Crystals of two elements compared by Debye temperature, Poisson's ratio and Young's modulus

We calculate the Debye temperature, Poisson's ratio and Young's modulus of 10 crystals of two elements. We use MACE-MPA-0 and run the calculations in MACE. The table below shows the results.

```
crystal,elastic Debye temperature (K),Poisson's ratio,Young's modulus (GPa)
HfB2 (P6/mmm),688.43,0.14,521.18
GeC (zinc blende),641.54,0.24,284.33
SiSe2 (I-42d),214.93,0.24,35.84
InSe (Pnnm),154.87,0.27,29.18
Ni2Rh7 (P-31m),461.35,0.29,322.78
Y2O3 (Pnma),468.19,0.30,163.27
TaO (Pm-3m),385.82,0.32,247.25
YAu (CsCl type),210.40,0.32,87.29
SnS (rock salt),234.49,0.34,56.29
CdCo (P6/mmm),252.24,0.34,83.38
```

- The Young's modulus ranges from 29.18 GPa for InSe to 521.18 GPa for HfB2.
- As a rule, a higher Young's modulus comes with a higher Debye temperature. The rule is a tendency, not a law.
- SnS has a Young's modulus of 56.29 GPa and a Debye temperature of 234.49 K. YAu has a higher Young's modulus, 87.29 GPa. Its Debye temperature, 210.40 K, is nonetheless lower. This pair goes against the trend.